Films that contain carbon: work function and density of states near the Fermi level

Below you will find 11 films that contain carbon, each with its work function and density of states near the Fermi level as calculated in SIESTA with WC. The structures were not relaxed with the same method. That step had been done with PBEsol beforehand.

```
crystal,crystal structure,film,work function (eV),DOS within 0.2 eV of the Fermi level (states/eV per atom)
HfTa2C3(10-10),P-3m1,5.5 Å,4.333,0.544
Ga3InC3(11-20),P-6m2,8.6 Å,4.263,0.278
ZrTa2C3(10-10),P-3m1,11.0 Å,4.079,0.278
WMoC(11-20),P3m1,6.1 Å,4.007,0.823
HfC(001),rock salt,13.8 Å,3.979,0.126
Ti2CN(11-20),R-3m,4.5 Å,3.531,0.419
Ta2C(001),Pbcn,8.1 Å,3.179,0.734
ZrWC2(11-20),P-6m2,7.6 Å,3.075,0.495
NbVC(11-20),P3m1,7.5 Å,2.996,0.756
Ti4CN3(110),P4/mmm,4.2 Å,2.871,0.451
Ti3CN2(001),Immm,18.0 Å,2.657,0.368
```

In this table the work function and the density of states near the Fermi level show no clear relation to each other. Although WMoC(11-20) and HfC(001) hardly differ in work function (4.007 eV, 3.979 eV), they differ clearly in density of states near the Fermi level (0.823 states/eV per atom, 0.126 states/eV per atom). The density of states near the Fermi level ranges from 0.126 states/eV per atom for HfC(001) up to 0.823 states/eV per atom for WMoC(11-20).